For 9 nitrogen-doped crystals, the maximum atomic spin moment and maximum gap near the Fermi level were calculated with HSE06@PBE using GPAW 26.7.0, and the results are collected in the table below. The crystal structures were relaxed beforehand with PBEsol, a different method from the one used for the values here.

| crystal | crystal structure | defect | max. spin moment of an atom (μB) | max. gap near the Fermi level (eV) |
|---|---|---|---|---|
| Y2TaNbO8 | P1 | N-doped, cell of 24 atoms | 0.22 | 2.37 |
| LiAlO2 | R-3m | N-doped, −0.75% biaxial strain in the (0001) plane, cell of 28 atoms | 0.24 | 5.56 |
| LaTaO4 | Cmc2_1 | N-doped, cell of 24 atoms | 0.25 | 2.18 |
| ZrHfSi2O8 | I-4 | N-doped, cell of 24 atoms | 0.27 | 3.01 |
| La2O3 | C2/m | N-doped, −1% biaxial strain in the (11-20) plane, cell of 30 atoms | 0.27 | 2.28 |
| SiO2 | P3_221 | N-doped, cell of 27 atoms | 0.28 | 3.72 |
| LaB2ClO4 | P-1 | N-doped, cell of 32 atoms | 0.29 | 4.16 |
| Si3GeO8 | Cmmm | N-doped, cell of 24 atoms | 0.29 | 3.05 |
| SnO2 | P4_2/mnm | N-doped, −0.8% biaxial strain in the (001) plane, cell of 24 atoms | 0.31 | 2.81 |

In terms of maximum atomic spin moment, N-doped SnO2 (0.31 μB) and N-doped Y2TaNbO8 (0.22 μB) mark the two ends of the range. In this table the maximum gap near the Fermi level and the maximum atomic spin moment vary without any obvious connection to one another.